Listed here are 9 crystals that contain magnesium, each with its minimum direct gap, refractive index, mean nearest-neighbour distance and basal-plane lattice thermal conductivity at 300 K as calculated in VASP at the PBEsol level.

| crystal | structure | minimum direct gap (eV) | long-wavelength refractive index | mean nearest-neighbour distance (Å) | basal-plane lattice thermal conductivity at 300 K (W/(m K)) |
|---|---|---|---|---|---|
| MgCdC2O6 | R-3 | 4.546 | 1.77 | 1.4740 | 6.11 |
| MgAl2GeN4 | I-4 | 2.995 | 2.21 | 1.9086 | 83.85 |
| MgSnN2 | R-3m | 2.105 | 2.58 | 2.2264 | 18.18 |
| MgZn2S3 | P3m1 | 2.258 | 2.32 | 2.3371 | 18.25 |
| Mg2Zn3SeS4 | I-4m2 | 2.300 | 2.32 | 2.3768 | 13.62 |
| MgZn2Te2Se | I-4m2 | 1.352 | 2.72 | 2.5811 | 8.06 |
| Mg3TeSe2 | I-4m2 | 2.028 | 2.26 | 2.6167 | 9.34 |
| MgZn4Te5 | I-4m2 | 1.350 | 2.88 | 2.6491 | 12.80 |
| MgSe | NiAs type | 2.365 | 2.59 | 2.7276 | 4.33 |

As a rule of thumb for this table, a larger minimum direct gap goes along with a lower refractive index, though not in every case. One exception to this is MgSe, which has a larger minimum direct gap than Mg3TeSe2 (2.365 eV against 2.028 eV), yet its refractive index of 2.59 is higher than the 2.26 of Mg3TeSe2. If we separate out the 3 crystals that contain tellurium, their mean refractive index is 2.62, against 2.30 for the remainder of the table. The refractive index ranges from 1.77 for MgCdC2O6 up to 2.88 for MgZn4Te5.